The table lists the surface energy, minimum direct gap and mean nearest-neighbour distance of 7 films that contain zinc. All values were calculated with PBEsol+D3(BJ) in SIESTA.

```
crystal         crystal structure    film  surface energy (J/m²)  minimum direct gap (eV)  mean nearest-neighbour distance (Å)
ZnHgF4(100)                  Cmmm   3.5 Å                    0.8                      1.1                               2.1076
ZnCdO2(100)                Pmn2_1   5.1 Å                    1.4                      1.1                               1.9897
Zn2AsBr(11-20)                R3m   8.1 Å                    0.5                      1.4                               2.4046
Mg4ZnO5(001)                 Immm  22.1 Å                    3.1                      1.9                               2.0755
CdZnS2(11-20)                P3m1   5.9 Å                    0.7                      2.5                               2.3452
ZnO(001)                rock salt   6.4 Å                    1.5                      2.6                               2.1032
MgZnO2(110)                P4/mmm  17.0 Å                    1.6                      2.9                               2.1040
```

As a rule, a larger mean nearest-neighbour distance comes with a lower surface energy here, with some exceptions. Compare MgZnO2(110) and ZnCdO2(100). The mean nearest-neighbour distance is 2.1040 Å for MgZnO2(110) and 1.9897 Å for ZnCdO2(100), so MgZnO2(110) has the larger mean nearest-neighbour distance. Still, its surface energy of 1.6 J/m² is higher than the 1.4 J/m² of ZnCdO2(100). By mean nearest-neighbour distance, Zn2AsBr(11-20) comes out on top with 2.4046 Å and ZnCdO2(100) at the bottom with 1.9897 Å.